We calculated the elastic constant C13 and elastic constant C11 of 9 crystals of space group R-3m with PET-OMat-S, using UPET 0.3.1, and the results are collected in the following table. The mean atomic mass is not a calculated quantity but follows directly from the chemical formula.

```
crystal   mean atomic mass (u)  C13 (GPa)  C11 (GPa)
Zn2Ni3O5                    39      124.6     288.11
Ta7Cu6                     127      122.7     281.63
CuPdO2                      50      118.1     168.23
Sc3GaN4                     33       91.3     384.38
NiPdGe4                     76       74.8     127.74
Ga2TeN                      70       48.0      91.90
Zn6GaBi                     84       42.2      64.40
ZnSnTe2                    110       31.5      64.70
Sb                         122       26.9      79.65
```

Of all entries, Zn2Ni3O5 shows the highest elastic constant C13, 124.6 GPa, and Sb the lowest, 26.9 GPa. The data suggest that the elastic constant C11 is generally higher in crystals whose elastic constant C13 is higher. Not all crystals follow this pattern. The elastic constant C13 is higher for Ta7Cu6 (122.7 GPa) than for Sc3GaN4 (91.3 GPa), whereas the elastic constant C11 of Ta7Cu6 (281.63 GPa) is lower than that of Sc3GaN4 (384.38 GPa).